## Computed minimum direct gap, ionisation energy and electron affinity for films with (11-20) faces

In VASP, with r2SCAN, the minimum direct gap, ionisation energy and electron affinity were calculated for 9 films with (11-20) faces, and the table reports the results. Structures used here come from an earlier relaxation with PBE.

```
crystal	crystal structure	film	minimum direct gap (eV)	ionisation energy (eV)	electron affinity (eV)
SiGe5(11-20)	P3m1	8.1 Å, H-capped	1.497	4.676	3.348
Si5Ge(11-20)	P3m1	7.8 Å, H-capped	1.466	4.877	3.410
GaAlSb2(11-20)	R3m	6.6 Å	0.516	4.967	4.704
In2AsP(11-20)	R3m	6.4 Å	1.153	5.284	4.424
Ga2AsN(11-20)	P3m1	5.4 Å	1.146	5.284	4.543
AlGa2As3(11-20)	P3m1	10.2 Å	1.483	5.327	4.217
BeTe(11-20)	wurtzite	16.0 Å	2.594	5.472	2.889
AlAs(11-20)	wurtzite	8.1 Å	2.052	5.803	3.752
ZnCdSeS(11-20)	P3m1	4.1 Å	2.922	6.373	3.451
```

The electron affinity ranges from 2.889 eV for BeTe(11-20) to 4.704 eV for GaAlSb2(11-20). Where the electron affinity is larger, the minimum direct gap is usually smaller. Compare AlAs(11-20) and Si5Ge(11-20). Although the electron affinity of AlAs(11-20) is larger (3.752 eV against 3.410 eV), its minimum direct gap (2.052 eV) is larger than the 1.466 eV of Si5Ge(11-20). Of the entries, 3 contain gallium, and their mean electron affinity is 4.488 eV, compared with 3.546 eV for the remaining crystals.